### Crystals that contain gallium: volume per atom and effective electron mass

For 9 crystals that contain gallium, the table gives the volume per atom and effective electron mass as calculated with LDA using VASP 6.6.1. The mean atomic mass is derived from the formula alone.

```
crystal	volume per atom (Å³)	mean atomic mass (u)	electron mass (mₑ)
Al3GaO6 (R3)	8.64	24.67	0.40
Sc2AlGaO6 (R3)	10.06	28.26	2.54
Al2Ga2PN3 (I-42m)	12.63	33.30	0.17
Y2AlGa2N5 (R3m)	10.90	41.43	0.27
Sc3GaIn2N6 (C2/m)	11.15	43.19	0.23
Al2GaAsP2 (P3m1)	20.77	43.43	0.33
AlGa4P5 (R3m)	19.74	46.07	0.38
ZnAlGaSe4 (I-4)	22.86	68.28	0.15
GaAlSb2 (Ima2)	28.31	85.06	0.04
```

Sc2AlGaO6 has the largest effective electron mass in the table (2.54 mₑ). The smallest belongs to GaAlSb2 (0.04 mₑ). A larger volume per atom mostly goes with a smaller effective electron mass. Al2GaAsP2 runs against this: its volume per atom is larger than that of Al2Ga2PN3 (20.77 Å³ against 12.63 Å³), yet its effective electron mass is larger (0.33 mₑ against 0.17 mₑ).